For 14 crystals of space group Pmmm, the following table gives the mean nearest-neighbour distances. These values come from calculations with PET-OMat-S, carried out in UPET. Mean atomic mass is included for comparison, but it comes from the formula and not from the calculations.

```
crystal      mean nearest-neighbour distance (Å)  mean atomic mass (u)
Cr3SiO8                                    1.863                    26
TiNb2VO8                                   2.009                    34
Al3Ni                                      2.622                    35
Ti2NbN3                                    2.145                    38
Al3Ag                                      2.846                    47
V2SiGe                                     2.510                    51
Mn2FeNi3                                   2.511                    57
AlCo2Rh                                    2.501                    62
Zr2Pb2N3F3                                 2.284                    70
ZrWSi2                                     2.642                    83
Fe2CoPt                                    2.533                    91
CoNiAuSn                                   2.690                   108
Ta3NbGe4                                   2.629                   116
Cd2Hg2Te3Se                                2.991                   136
```

Crystals with a higher mean atomic mass tend to have a larger mean nearest-neighbour distance as well, although this is a tendency rather than a strict rule. Compare Zr2Pb2N3F3 with Al3Ni: Zr2Pb2N3F3 has the higher mean atomic mass, 70 u against 35 u, while its mean nearest-neighbour distance of 2.284 Å is smaller than the 2.622 Å of Al3Ni. Cd2Hg2Te3Se stands out with a mean nearest-neighbour distance of 2.991 Å, the largest in the table, while the mean nearest-neighbour distance of Cr3SiO8, at 1.863 Å, is the smallest.